Computed shear modulus, maximum zone-centre phonon frequency without LO shift and mean nearest-neighbour distance, crystals that contain nickel

For 8 crystals that contain nickel, the table shows shear modulus, maximum zone-centre phonon frequency without LO shift and mean nearest-neighbour distance. These are results of PET-OMat-S calculations run in UPET 0.3.1.

```
crystal,structure,shear modulus (GPa),"max. phonon at Γ, no LO shift (cm⁻¹)",mean nearest-neighbour distance (Å)
CoNi2Ge6,Immm,32,237.3,2.45
NiCu3Sb3As5,Pm,26,245.3,2.48
Mn7FeNi8,Fmmm,42,266.5,2.50
Ni2Ir4Ge3,Amm2,41,266.8,2.51
Fe3Ni8Pt,Pmmm,94,269.9,2.50
Ti2TaNi6Pt3,Pmm2,90,284.0,2.60
Ni3Pt3Si2,Pmmm,84,324.7,2.59
NdNiO3,cubic perovskite,93,658.9,2.07
```

A higher shear modulus tends to go with a higher maximum zone-centre phonon frequency without LO shift, though not in every case. Not every pair follows the tendency. Fe3Ni8Pt has a higher shear modulus than Ni3Pt3Si2 (94 GPa and 84 GPa), but its maximum zone-centre phonon frequency without LO shift is lower (269.9 cm⁻¹ and 324.7 cm⁻¹). Taking the 3 crystals that contain platinum, the shear modulus averages 89 GPa, against 47 GPa for the remainder. The shear modulus ranges from 26 GPa for NiCu3Sb3As5 to 94 GPa for Fe3Ni8Pt.